# Calculated linear thermal expansion coefficients at 300 K of crystals that contain niobium

The following table holds results for 14 crystals that contain niobium, namely their linear thermal expansion coefficients at 300 K. These were computed with PBEsol in VASP 6.6.1. The mean atomic mass follows from the formula of each crystal, so it is known before any calculation is run.

\begin{tabular}{lrr}
\hline
crystal & linear thermal expansion at 300 K (×10⁻⁶/K) & mean atomic mass (u) \\
\hline
TiNbC2 (P-6m2) & 3.7 & 41.2 \\
Nb3V (Fm-3m) & 7.7 & 82.4 \\
NaLiNb2O6 (R3) & 20.3 & 31.2 \\
Nb2VB6 (R-3m) & 5.8 & 33.5 \\
HfNb3C4 (Pm-3m) & 5.4 & 63.2 \\
NbPd3 (I4/mmm) & 8.9 & 103.0 \\
ZrNb3C4 (Pm-3m) & 5.5 & 52.2 \\
NbAlIr2 (P4/mmm) & 7.0 & 126.1 \\
Nb6SnSb (Pm-3) & 7.1 & 99.7 \\
NbMo3 (Cmmm) & 5.1 & 95.2 \\
Ta3Nb (Fm-3m) & 6.7 & 158.9 \\
TiNb3C4 (Pm-3m) & 5.3 & 46.8 \\
TaNbW2 (F-43m) & 5.3 & 160.4 \\
NbRuSb (half-Heusler) & 5.9 & 105.2 \\
\hline
\end{tabular}

The two ends of the linear thermal expansion coefficient at 300 K column are NaLiNb2O6, whose value of 20.3 ×10⁻⁶/K is the largest, and TiNbC2, whose value of 3.7 ×10⁻⁶/K is the smallest. Knowing the mean atomic mass of a crystal in this set says little about its linear thermal expansion coefficient at 300 K. In the series TiNb3C4 5.3 ×10⁻⁶/K, ZrNb3C4 5.5 ×10⁻⁶/K, HfNb3C4 5.4 ×10⁻⁶/K, only one element changes, moving down a group of the periodic table, but the linear thermal expansion coefficient at 300 K neither rises nor falls all the way.